# Computed lattice thermal conductivity at 300 K and Debye temperature for a set of crystals of two elements

For 6 crystals of two elements, the lattice thermal conductivity at 300 K and Debye temperature given below were obtained from PBEsol calculations performed with GPAW 26.7.0. The mean atomic mass listed in the table follows from the composition and requires no calculation.

| crystal | mean atomic mass (u) | lattice thermal conductivity at 300 K (W/(m K)) | elastic Debye temperature (K) |
|---|---|---|---|
| BeTe (wurtzite) | 68.3 | 68 | 329.3 |
| ZnO (wurtzite) | 40.7 | 49 | 390.1 |
| Si7Ge (I-42m) | 33.7 | 48 | 565.4 |
| Si2Sn (I-4m2) | 58.3 | 32 | 377.2 |
| MgS (wurtzite) | 28.2 | 30 | 346.2 |
| GeSe (R3m) | 75.8 | 4 | 293.2 |

In general, a higher Debye temperature is accompanied by a lower mean atomic mass. Not all crystals follow this pattern. The Debye temperature is higher for ZnO (390.1 K) than for MgS (346.2 K), whereas the mean atomic mass of ZnO (40.7 u) is higher than that of MgS (28.2 u). The Debye temperature ranges from 293.2 K for GeSe to 565.4 K for Si7Ge.